### The surface energy and mean nearest-neighbour distance of films with (010) faces

Set out below are the surface energy and mean nearest-neighbour distance of 15 films with (010) faces. Every value was calculated with MACE 0.3.16, using MACE-MPA-0.

| crystal | crystal structure | film | surface energy (J/m²) | mean nearest-neighbour distance (Å) |
|---|---|---|---|---|
| NbGaO4(010) | Cmmm | 10.0 Å | 0.3 | 1.977 |
| Ta3CN2(010) | Amm2 | 13.7 Å | 2.3 | 2.067 |
| Hf4CN(010) | Cmmm | 11.3 Å | 2.0 | 2.205 |
| NiPtSiGe(010) | Pmc2_1 | 12.0 Å | 1.5 | 2.356 |
| HfTiS4(010) | Pc | 12.4 Å | 0.9 | 2.391 |
| FeCo(010) | Cmme | 4.0 Å | 2.3 | 2.420 |
| MnFeCo2(010) | Imm2 | 6.0 Å | 2.2 | 2.421 |
| Co5Ir(010) | Cmmm | 15.8 Å | 2.7 | 2.489 |
| Nb2AsP(010) | Imm2 | 5.1 Å | 2.2 | 2.524 |
| Ga3Sb2As(010) | Imm2 | 6.4 Å | 0.4 | 2.534 |
| MnMo(010) | Cmmm | 12.7 Å | 2.6 | 2.584 |
| Sc2TeS2(010) | Immm | 7.6 Å | 0.3 | 2.600 |
| TaNbAl6(010) | C2/m | 3.8 Å | 2.0 | 2.668 |
| WMo(010) | Cmme | 8.9 Å | 3.0 | 2.695 |
| KScBr4(010) | Cmmm | 21.2 Å | 0.0 | 2.763 |

One looks in vain here for a systematic link between the mean nearest-neighbour distance and the surface energy. A similar mean nearest-neighbour distance does not guarantee a similar surface energy: HfTiS4(010) (2.391 Å) and MnFeCo2(010) (2.421 Å) have surface energies of 0.9 J/m² and 2.2 J/m² respectively.